## The minimum optical phonon frequency, bulk modulus, shear modulus and density of crystals that contain sodium

Calculations with PET-OMAD-S in UPET 0.3.1 gave the minimum optical phonon frequency, bulk modulus, shear modulus and density of 9 crystals that contain sodium, which are collected in the table below.

```
crystal,min. optical phonon at Γ (cm⁻¹),bulk modulus (GPa),shear modulus (GPa),density (g/cm³)
NaLiAsPN4 (I-4),168.27,108.08,62.4,3.6
NaAu2 (cubic Laves),52.05,82.94,29.6,11.7
NaLiSc2S4 (P4/mmm),81.43,75.61,48.1,2.9
NaZn3 (Cu3Au type),67.80,32.80,23.0,5.4
Na2HgCl3 (P-3m1),44.61,29.08,9.7,4.1
Na2Mg3Te4 (P-43m),51.02,26.77,6.0,3.5
KNaAl2Ge2 (P4mm),86.54,23.66,15.8,3.1
KNaPdH4 (I-4m2),87.12,18.40,8.6,2.6
BaNa2 (P6_3/mmc),21.75,6.64,1.6,2.3
```

No crystal in the table exceeded NaLiAsPN4 in bulk modulus (108.08 GPa), and none fell below BaNa2 (6.64 GPa). On the whole, where the shear modulus was higher, the bulk modulus was higher too. One exception was NaLiSc2S4, whose shear modulus of 48.1 GPa was higher than the 29.6 GPa of NaAu2, while its bulk modulus, 75.61 GPa, was lower than that of NaAu2, 82.94 GPa. Not all of these crystals were necessarily accessible in practice. The calculations did not address this, and some structures were purely hypothetical.